For 10 crystals of four elements, the density, net spin moment per atom and mean nearest-neighbour distance were calculated with PBEsol in the unnamed plane-wave code. The results are listed in the table below. The mean atomic masses are determined by the formulas, not by the calculations.

```
crystal	structure	density (g/cm³)	net moment per atom (μB)	mean nearest-neighbour distance (Å)	mean atomic mass (u)
LiNbCrO4	P4_322	4.80	0.53	1.938	30.8
TiV2MoO8	P-1	5.08	0.28	1.935	31.1
NaZr2FeO6	Amm2	4.28	0.50	2.010	35.7
Zr2VWO8	Cmmm	6.38	0.25	1.975	45.4
TiVSn2S8	C2/m	3.91	0.10	2.416	49.4
GdYCuO4	Cmcm	7.22	1.00	2.099	53.4
CaTiAsBr	Pmm2	4.49	0.44	2.677	60.7
Al3CoCuPt	P4mm	8.60	0.08	2.528	66.4
Mn3Co2RuGe6	Cmmm	7.84	0.46	2.441	68.3
In2Co3Pd3Sn2	Pmm2	9.49	0.25	2.541	96.3
```

As a rule, a higher mean atomic mass goes with a larger mean nearest-neighbour distance, though not in every case. Mn3Co2RuGe6 and CaTiAsBr run against this tendency. Although the mean atomic mass of Mn3Co2RuGe6 is higher, 68.3 u as against 60.7 u, its mean nearest-neighbour distance (2.441 Å) is smaller than that of CaTiAsBr (2.677 Å). The mean nearest-neighbour distance is largest for CaTiAsBr (2.677 Å) and smallest for TiV2MoO8 (1.935 Å).